Calculations with PBEsol in VASP give the mean nearest-neighbour distance and extinction coefficient at 193 nm of the 7 crystals that contain zinc shown in the table.

| crystal | mean nearest-neighbour distance (Å) | extinction coefficient at 193 nm |
|---|---|---|
| Mg3ZnSe2S2 (Cmm2) | 2.419 | 1.663 |
| Zn3PbSe4 (Pm-3m) | 2.760 | 1.856 |
| ZnPbSe2 (P4/mmm) | 2.869 | 1.703 |
| ZnIn2SnSb4 (Amm2) | 2.721 | 2.043 |
| ZnIn2SnSb4 (Pmm2) | 2.727 | 2.015 |
| Zn3Be2TeS4 (R3m) | 2.254 | 2.420 |
| CsZn4AsN2 (P4/mmm) | 2.312 | 1.577 |

The mean nearest-neighbour distance of these crystals shows no clear dependence on their extinction coefficient at 193 nm.